### Computed volume per atom, net spin moment per atom and formation energy for crystals that contain aluminium

Using VASP at the PBE level, we calculated the volume per atom, net spin moment per atom and formation energy of 9 crystals that contain aluminium. The table summarizes the results. The column of mean atomic mass is derived from the formula alone.

| crystal | volume per atom (Å³) | net moment per atom (μB) | formation energy (eV/atom) | mean atomic mass (u) |
|---|---|---|---|---|
| TiV2AlC2 (P6_3/mmc) | 11.50 | 0.00 | -0.62 | 33 |
| Sc6Al16Ni7 (Fm-3m) | 15.28 | 0.00 | -0.61 | 38 |
| Zr6Al16Fe7 (Fm-3m) | 15.32 | 0.05 | -0.45 | 47 |
| HfCrAlC (P6_3mc) | 13.84 | 0.21 | -0.38 | 67 |
| Mn6Al16Co7 (Fm-3m) | 13.37 | 0.47 | -0.33 | 40 |
| Al7Ga6Co13 (R-3) | 12.21 | 0.29 | -0.31 | 53 |
| Lu2MnAl (Pbcm) | 21.47 | 0.00 | -0.14 | 108 |
| CaAlFe2C3 (P6_3/mmc) | 11.37 | 0.00 | 0.18 | 31 |
| V6Al16Pb7 (Fm-3m) | 22.08 | 0.61 | 0.39 | 75 |

With 22.08 Å³, V6Al16Pb7 shows the largest volume per atom. CaAlFe2C3 shows the smallest, with 11.37 Å³. A higher mean atomic mass mostly goes with a larger volume per atom. The trend does not hold for Al7Ga6Co13 and Sc6Al16Ni7. Although the mean atomic mass of Al7Ga6Co13 is higher (53 u versus 38 u), its volume per atom, 12.21 Å³, is smaller than that of Sc6Al16Ni7, 15.28 Å³. HfCrAlC and Zr6Al16Fe7 break the trend as well: the mean atomic mass of HfCrAlC is higher (67 u against 47 u), while its volume per atom is smaller (13.84 Å³ against 15.32 Å³).